The table lists defect formation energy, outward shift of the neighbours and maximum shift of a host atom for 18 point defects in crystals that contain aluminium, calculated with SevenNet-l3i5+D3(BJ) in SevenNet.

```
crystal	crystal structure	defect	defect formation energy (eV)	mean outward shift of neighbours (Å)	max. shift of a host atom (Å)
AlGaS3	C2/m	S vacancy (next to 3 Al and 1 Ga), cell of 29 atoms	2.856	-0.052	0.980
GaAlN2	P4/mmm	N vacancy (next to 4 Al and 2 Ga), +0.8% biaxial strain in the (001) plane, cell of 31 atoms	4.043	-0.043	0.763
Al2InN3	Cm	N vacancy (site 5 of 6), cell of 35 atoms	4.593	-0.061	0.468
Al4TeSeS2	P3m1	Al vacancy (site 2 of 4), cell of 31 atoms	3.486	-0.062	0.464
GaAlP2	P-4m2	P vacancy, cell of 31 atoms	3.412	-0.305	0.372
AlGa6As7	R3m	Ga vacancy (site 2 of 6), cell of 41 atoms	2.320	-0.304	0.324
Al4GaSb2As3	R3m	Sb-on-Al antisite (site 1 of 4), cell of 30 atoms	1.762	0.217	0.243
AlN	wurtzite	N vacancy, cell of 35 atoms	3.413	-0.085	0.125
Al4Se3S	P3m1	Se vacancy (site 3 of 3), cell of 31 atoms	3.050	-0.081	0.094
AlGaO3	C2/m	Al-on-Ga antisite, cell of 30 atoms	-2.916	-0.061	0.082
AlGa2As3	Imm2	As-on-Al antisite, cell of 30 atoms	1.391	0.070	0.076
LiAlO2	R-3m	Li vacancy, cell of 63 atoms	4.520	0.042	0.075
AlInAs2	P-4m2	As-on-Al antisite, +2% biaxial strain in the (001) plane, cell of 32 atoms	1.569	0.057	0.063
AlGaInN3	P3m1	Al-on-Ga antisite (site 1 of 2), cell of 36 atoms	-1.739	-0.057	0.058
AlCuO2	P6_3/mmc	Cu vacancy, cell of 31 atoms	1.050	0.022	0.042
Sc2AlInN4	R-3m	Sc-on-In antisite, cell of 32 atoms	-4.720	-0.036	0.036
AlGaSbP	Cm	Al-on-Ga antisite, −1.5% biaxial strain in the (10-10) plane, cell of 36 atoms	0.043	0.007	0.016
AlGa2P3	P3m1	Al-on-Ga antisite (site 3 of 4), cell of 48 atoms	-0.392	-0.015	0.016
```

With defect formation energy of 4.593 eV and 4.520 eV, the N vacancy in Al2InN3 and the Li vacancy in LiAlO2 are near twins in that respect. In maximum shift of a host atom they differ: 0.468 Å and 0.075 Å. A higher defect formation energy generally goes with a larger maximum shift of a host atom, though not in every case.

The Li vacancy in LiAlO2 and the S vacancy in AlGaS3 break the pattern. Defect formation energy: 4.520 eV for the Li vacancy in LiAlO2, 2.856 eV for the S vacancy in AlGaS3. Maximum shift of a host atom: 0.075 Å for the Li vacancy in LiAlO2, 0.980 Å for the S vacancy in AlGaS3, so the maximum shift of a host atom of the Li vacancy in LiAlO2 is smaller. The same break in the trend shows for the Cu vacancy in AlCuO2 and the Al-on-Ga antisite in AlGaO3. The defect formation energy of the Cu vacancy in AlCuO2 is higher, 1.050 eV against -2.916 eV, while its maximum shift of a host atom (0.042 Å) is smaller than that of the Al-on-Ga antisite in AlGaO3 (0.082 Å). For the 3 crystals that contain sulfur, the mean maximum shift of a host atom comes to 0.513 Å. The other crystals give 0.184 Å.